All values in the table below are results of calculations with PBE in VASP. They give the density, maximum zone-centre phonon frequency without LO shift and electronic permittivity of 7 crystals that contain lanthanum.

| crystal | structure | density (g/cm³) | max. phonon at Γ, no LO shift (cm⁻¹) | electronic relative permittivity |
|---|---|---|---|---|
| LaLuSO2 | P3m1 | 5.72 | 673.1 | 4.169 |
| La2BeP2Te | P-6m2 | 4.10 | 889.9 | 7.878 |
| La2SO2 | P-3m1 | 5.70 | 393.1 | 5.234 |
| LaYO3 | P-3m1 | 6.04 | 527.5 | 4.635 |
| La2Se2S | P-6m2 | 4.42 | 303.1 | 5.929 |
| KLaTi2O6 | Fm-3m | 5.04 | 804.2 | 6.737 |
| NaLaSO | P4/nmm | 4.33 | 464.4 | 4.940 |

Crystals with a higher electronic permittivity tend to have a lower density. Of KLaTi2O6 and NaLaSO, it is KLaTi2O6 that has the higher electronic permittivity (6.737, against 4.940 for NaLaSO). Its density, however, is higher: 5.04 g/cm³ against 4.33 g/cm³. The density ranges from 4.10 g/cm³ for La2BeP2Te to 6.04 g/cm³ for LaYO3.